Listed below are the outward shift of the neighbours, gap between filled and empty levels and maximum shift of a host atom of 6 point defects in crystals that contain tungsten. All values were calculated at the PBEsol level, with Quantum ESPRESSO used throughout.

| crystal | crystal structure | defect | mean outward shift of neighbours (Å) | gap between filled and empty levels (eV) | max. shift of a host atom (Å) |
|---|---|---|---|---|---|
| WS2 | – | W vacancy, sheet, cell of 35 atoms | 0.03 | 0.207 | 0.055 |
| HfWO4 | P2_1 | O vacancy (site 4 of 4), cell of 23 atoms | -0.05 | 0.046 | 0.074 |
| WMo2Si6 | C222 | Mo vacancy, cell of 35 atoms | -0.07 | 0.000 | 0.113 |
| WMoPb2O8 | I-4 | O vacancy (next to 1 W), cell of 23 atoms | -0.17 | 1.032 | 0.664 |
| WMoO6 | P4/n | W vacancy, cell of 31 atoms | -0.42 | 0.103 | 1.784 |
| WO3 | P-42_1m | W vacancy, cell of 31 atoms | -0.34 | 0.129 | 2.323 |

A larger maximum shift of a host atom is, in most cases, accompanied by a smaller outward shift of the neighbours. A departure from this tendency is seen for the W vacancy in WO3 and the W vacancy in WMoO6. Although the maximum shift of a host atom of the W vacancy in WO3 (2.323 Å) is larger than that of the W vacancy in WMoO6 (1.784 Å), its outward shift of the neighbours is larger, at -0.34 Å against -0.42 Å. Among the crystals listed, the maximum shift of a host atom is largest for the W vacancy in WO3, at 2.323 Å, and smallest for the W vacancy in WS2, at 0.055 Å.